Calculated substitution energy, change in volume per atom and maximum gap near the Fermi level of bismuth-doped crystals

Listed below are the substitution energy, change in volume per atom and maximum gap near the Fermi level of 18 bismuth-doped crystals. All values are calculated, with r2SCAN as the method and the unnamed code as the program.

```
crystal    crystal structure                      defect  substitution energy (eV)  change in volume (%)  max. gap near the Fermi level (eV)
InCdSbTe                 R3m  Bi-doped, cell of 28 atoms                     0.376                 0.668                                 0.3
MnCd3Te4                Pmm2  Bi-doped, cell of 32 atoms                     2.045                 0.261                                 0.9
ZrO2                  rutile  Bi-doped, cell of 24 atoms                     8.540                 2.228                                 2.5
Y4Te4SeS                Imm2  Bi-doped, cell of 30 atoms                     2.339                 0.470                                 0.3
NaSnP                 P6_3mc  Bi-doped, cell of 24 atoms                     1.064                 1.677                                 0.5
HgZnTe2                I-42d  Bi-doped, cell of 32 atoms                     1.581                 0.348                                 0.3
SrCaTi2O6              I-42m  Bi-doped, cell of 40 atoms                     5.934                 0.876                                 2.8
Ga2TeS2               I4_1md  Bi-doped, cell of 40 atoms                     1.239                 0.126                                 1.2
Mg2Cd3Se5              I-4m2  Bi-doped, cell of 50 atoms                     2.998                 1.184                                 1.0
MgGeP2                 I-42d  Bi-doped, cell of 40 atoms                     3.424                 1.538                                 0.6
RbGaSbH                 P3m1  Bi-doped, cell of 36 atoms                     0.350                 0.567                                 0.9
Ga2Se3                I4_1md  Bi-doped, cell of 40 atoms                     2.265                 1.744                                 1.4
LaAlO3                  R-3c  Bi-doped, cell of 40 atoms                     9.334                 7.260                                 3.3
SrSiO3      cubic perovskite  Bi-doped, cell of 40 atoms                     6.301                18.698                                 3.5
TiZnO3                   R3c  Bi-doped, cell of 40 atoms                     7.862                 3.340                                 1.5
ZrSiGe2O8               C2/m  Bi-doped, cell of 48 atoms                     8.962                 1.157                                 1.4
SiC                   P6_3mc  Bi-doped, cell of 32 atoms                     6.973                 4.522                                 1.6
Ta2O5                   C2/c  Bi-doped, cell of 28 atoms                     8.332                 1.469                                 2.1
```

The highest substitution energy in the table belongs to Bi-doped LaAlO3 (9.334 eV), the lowest to Bi-doped RbGaSbH (0.350 eV). In general, the larger the maximum gap near the Fermi level, the higher the substitution energy, with some exceptions.

Bi-doped SrCaTi2O6 and Bi-doped ZrSiGe2O8 form an exception: the larger maximum gap near the Fermi level belongs to Bi-doped SrCaTi2O6 (2.8 eV, compared with 1.4 eV), whereas its substitution energy (5.934 eV) is lower than that of Bi-doped ZrSiGe2O8 (8.962 eV). Taking separately the 7 crystals that contain oxygen, one obtains a mean substitution energy of 7.895 eV. The other crystals give a mean of 2.241 eV. Each defect is taken to be neutral, and its energy refers to exchange of atoms with the pure elements.